Table of longitudinal speed of sound, bulk modulus and density for crystals of three elements

This table holds 13 crystals of three elements. For each one it gives the longitudinal speed of sound, bulk modulus and density, as calculated with PET-MAD-S 1.6 in UPET.

| crystal | structure | longitudinal speed of sound (km/s) | bulk modulus (GPa) | density (g/cm³) |
|---|---|---|---|---|
| In5Sb3P2 | Imm2 | 3.89 | 49.96 | 5.38 |
| LaYSb2 | P4/mmm | 4.04 | 56.12 | 6.00 |
| Na2BrF | P4/mmm | 4.15 | 28.78 | 2.93 |
| In2AsP | P-4m2 | 4.32 | 60.17 | 5.15 |
| In6AsP5 | P3m1 | 4.57 | 63.26 | 4.86 |
| Si3Ge2Sn3 | Cm | 4.59 | 57.38 | 4.64 |
| Al7Sb6As | R3m | 4.68 | 52.85 | 4.13 |
| Si5Ge6Pb | P3m1 | 5.07 | 69.76 | 4.73 |
| MgCdO2 | P4/mmm | 6.39 | 149.11 | 6.07 |
| YGa3N4 | P-43m | 6.57 | 158.75 | 5.69 |
| SrSnO3 | cubic perovskite | 6.86 | 160.47 | 6.30 |
| Sc3In2N5 | R-3m | 7.65 | 193.70 | 6.12 |
| InB5N6 | P31m | 11.47 | 333.64 | 4.92 |

InB5N6 has the highest longitudinal speed of sound in the table, 11.47 km/s. In5Sb3P2 has the lowest, 3.89 km/s. The table shows a trend. When the bulk modulus is higher, the longitudinal speed of sound is mostly higher too. Among the departures from this tendency is In2AsP. Its bulk modulus of 60.17 GPa exceeds the 52.85 GPa of Al7Sb6As, whereas its longitudinal speed of sound (4.32 km/s) is lower than the 4.68 km/s found for Al7Sb6As. The longitudinal speed of sound averages 8.56 km/s over the 3 crystals that contain nitrogen. Over the other crystals it averages 4.86 km/s.